Calculated minimum direct gaps for crystals of space group R3m

The rows hold 8 crystals of space group R3m. Their minimum direct gaps are calculated values, obtained with DD-r2SCANH in the unnamed plane-wave code. Before these calculations, each structure was relaxed with r2SCAN. Mean atomic mass comes from the formula alone, not from the calculations.

```
crystal    mean atomic mass (u)  minimum direct gap (eV)
Al2In3Sb5                   101                      0.9
Al2In3As5                    77                      1.1
Al2In3P5                     55                      2.3
Al2In3N5                     47                      1.5
AlGa4P5                      46                      2.8
InGaZnO4                     45                      4.0
Al2Ga3P5                     42                      3.0
SiC                          20                      4.6
```

Where the mean atomic mass is higher, the minimum direct gap is mostly smaller. Al2In3P5 breaks the tendency. With 55 u, its mean atomic mass is higher than the 47 u of Al2In3N5. Its minimum direct gap of 2.3 eV is larger than the 1.5 eV of Al2In3N5. The mean minimum direct gap is 2.0 eV for the 5 crystals that contain indium, and 3.5 eV for the rest.